## Films that contain selenium compared by electron affinity, band gap and surface energy

Using GPAW with PBEsol, we calculated the electron affinity, band gap and surface energy of 9 films that contain selenium. Here are the numbers.

```json
[
  {"crystal": "LuAgSe2(001)", "crystal structure": "P2_12_12_1", "film": "13.4 Å", "electron affinity (eV)": 4.778, "band gap (eV)": 1.031, "surface energy (J/m²)": 0.53},
  {"crystal": "Cd5HgTe3Se3(010)", "crystal structure": "Cm", "film": "20.0 Å", "electron affinity (eV)": 4.700, "band gap (eV)": 0.552, "surface energy (J/m²)": 0.28},
  {"crystal": "GaAgSeS(010)", "crystal structure": "Cc", "film": "12.3 Å", "electron affinity (eV)": 4.419, "band gap (eV)": 1.332, "surface energy (J/m²)": 0.37},
  {"crystal": "Sn2PbTe2Se(11-20)", "crystal structure": "P3m1", "film": "8.8 Å", "electron affinity (eV)": 3.983, "band gap (eV)": 0.594, "surface energy (J/m²)": 0.33},
  {"crystal": "ZnCdSeS(11-20)", "crystal structure": "P3m1", "film": "6.1 Å", "electron affinity (eV)": 3.886, "band gap (eV)": 2.100, "surface energy (J/m²)": 0.40},
  {"crystal": "LiGaSe2(110)", "crystal structure": "I-42d", "film": "8.3 Å", "electron affinity (eV)": 3.724, "band gap (eV)": 2.339, "surface energy (J/m²)": 0.45},
  {"crystal": "BiSbTe2Se(010)", "crystal structure": "Cm", "film": "4.2 Å", "electron affinity (eV)": 3.668, "band gap (eV)": 1.159, "surface energy (J/m²)": 0.28},
  {"crystal": "NaInSe2(11-20)", "crystal structure": "R-3m", "film": "7.9 Å", "electron affinity (eV)": 3.643, "band gap (eV)": 1.819, "surface energy (J/m²)": 0.33},
  {"crystal": "Mg4TeSe3(010)", "crystal structure": "Cm", "film": "10.7 Å", "electron affinity (eV)": 3.513, "band gap (eV)": 2.447, "surface energy (J/m²)": 0.45}
]
```

There is a tendency for a larger band gap to come with a smaller electron affinity, with some exceptions. The trend does not hold for ZnCdSeS(11-20) and BiSbTe2Se(010). The band gap is 2.100 eV for ZnCdSeS(11-20) and 1.159 eV for BiSbTe2Se(010), while the electron affinity is 3.886 eV for ZnCdSeS(11-20), which is larger than the 3.668 eV of BiSbTe2Se(010). The same happens with LiGaSe2(110) and NaInSe2(11-20). The band gap of LiGaSe2(110), at 2.339 eV, is larger than the 1.819 eV of NaInSe2(11-20), but the electron affinity of LiGaSe2(110) is larger, at 3.724 eV against 3.643 eV.